Calculated minimum direct gap and mean nearest-neighbour distance for films that contain aluminium

Calculations with PBEsol in GPAW 26.7.0 gave the minimum direct gap and mean nearest-neighbour distance of 9 films that contain aluminium shown in the table.

<table>
<tr><th>crystal</th><th>crystal structure</th><th>film</th><th>minimum direct gap (eV)</th><th>mean nearest-neighbour distance (Å)</th></tr>
<tr><td>Al3GaS6(010)</td><td>Cm</td><td>5.4 Å</td><td>1.66</td><td>2.24</td></tr>
<tr><td>AlGaInAs3(010)</td><td>Imm2</td><td>4.1 Å</td><td>1.35</td><td>2.44</td></tr>
<tr><td>AlInSbP(11-20)</td><td>P3m1</td><td>6.4 Å</td><td>1.05</td><td>2.46</td></tr>
<tr><td>GaAlAs2(11-20)</td><td>R3m</td><td>16.1 Å</td><td>1.14</td><td>2.45</td></tr>
<tr><td>Al4GaAs5(010)</td><td>Cm</td><td>6.0 Å</td><td>0.56</td><td>2.45</td></tr>
<tr><td>LiAlS2(11-20)</td><td>P3m1</td><td>9.4 Å</td><td>2.48</td><td>2.23</td></tr>
<tr><td>SrAl2Si2(11-20)</td><td>–</td><td>8 Å, Sr at the surface</td><td>0.79</td><td>2.60</td></tr>
<tr><td>Al2AsP(11-20)</td><td>R3m</td><td>7.9 Å</td><td>1.49</td><td>2.37</td></tr>
<tr><td>Al2O3(0001)</td><td>R-3c</td><td>8.7 Å</td><td>4.88</td><td>1.80</td></tr>
</table>

The data show a general tendency for minimum direct gap to fall as mean nearest-neighbour distance rises. AlInSbP(11-20) departs from the tendency relative to Al4GaAs5(010): mean nearest-neighbour distance 2.46 Å against 2.45 Å, minimum direct gap 1.05 eV against 0.56 eV. Its minimum direct gap is thus larger although its mean nearest-neighbour distance is larger. The largest mean nearest-neighbour distance in the table is that of SrAl2Si2(11-20) (2.60 Å), the smallest that of Al2O3(0001) (1.80 Å).